I computed the Fermi velocity, density of states near the Fermi level and maximum atomic spin moment for 6 crystals of space group I4mm with PBEsol, using SIESTA 5.4.2, and collect the results in the following table. I did not calculate the mean atomic mass. It is fixed by the chemical formula alone.

| crystal | mean atomic mass (u) | mean Fermi velocity (×10⁵ m/s) | DOS within 0.2 eV of the Fermi level (states/eV per atom) | max. spin moment of an atom (μB) |
|---|---|---|---|---|
| CoNiMo | 71 | 2.83 | 1.18 | 0.787 |
| CoNiPt | 104 | 3.24 | 1.09 | 1.806 |
| FeCoPt | 103 | 3.05 | 1.05 | 2.761 |
| LuVHg | 142 | 2.03 | 0.95 | 2.776 |
| ScVHg | 99 | 2.55 | 0.88 | 0.701 |
| CoNiCu | 60 | 3.28 | 0.86 | 1.614 |

In this table LuVHg has the largest maximum atomic spin moment, 2.776 μB, and ScVHg the smallest, 0.701 μB. Crystals with a higher mean atomic mass mostly have a larger maximum atomic spin moment as well.

I note an exception in ScVHg and CoNiCu: ScVHg has the higher mean atomic mass (99 u, against 60 u for CoNiCu), while its maximum atomic spin moment of 0.701 μB is smaller than the 1.614 μB of CoNiCu. For CoNiPt the mean atomic mass is 104 u, for FeCoPt it is 103 u, nearly the same value. The maximum atomic spin moment, in contrast, is 1.806 μB for CoNiPt and 2.761 μB for FeCoPt.